# Calculated defect formation energy and outward shift of the neighbours of lithium vacancies

This page collects calculated defect formation energy and outward shift of the neighbours for 7 lithium vacancies. The calculations were carried out in SIESTA 5.4.2 at the PBE level.

| crystal | crystal structure | defect | defect formation energy (eV) | mean outward shift of neighbours (Å) |
|---|---|---|---|---|
| Li7Sn2 | Cmmm | Li vacancy (site 1 of 6), cell of 35 atoms | 0.302 | −0.2 |
| LiAl2Ir | Heusler | Li vacancy, cell of 31 atoms | 0.682 | −0.1 |
| Li16Nb2N8O | R-3 | Li vacancy (next to 6 Li, 3 N and 1 O), cell of 26 atoms | 2.572 | −0.1 |
| Li15Si4 | I-43d | Li vacancy (12-fold site), cell of 37 atoms | 1.596 | −0.1 |
| LiHg | CsCl type | Li vacancy, cell of 31 atoms | 1.382 | 0.0 |
| NaLiSc2Te4 | P4/mmm | Li vacancy, cell of 31 atoms | 2.318 | 0.0 |
| LiBr | rock salt | Li vacancy, cell of 53 atoms | 4.159 | 0.1 |

The defect formation energy of the Li vacancy in LiBr, 4.159 eV, is the highest value in the table. At the other end, 0.302 eV is obtained for the Li vacancy in Li7Sn2. Crystals with a higher defect formation energy tend to have a larger outward shift of the neighbours as well. An exception is found for the Li vacancy in Li16Nb2N8O and the Li vacancy in LiHg: the defect formation energy of the Li vacancy in Li16Nb2N8O is higher (2.572 eV against 1.382 eV), yet its outward shift of the neighbours is smaller (−0.1 Å against 0.0 Å).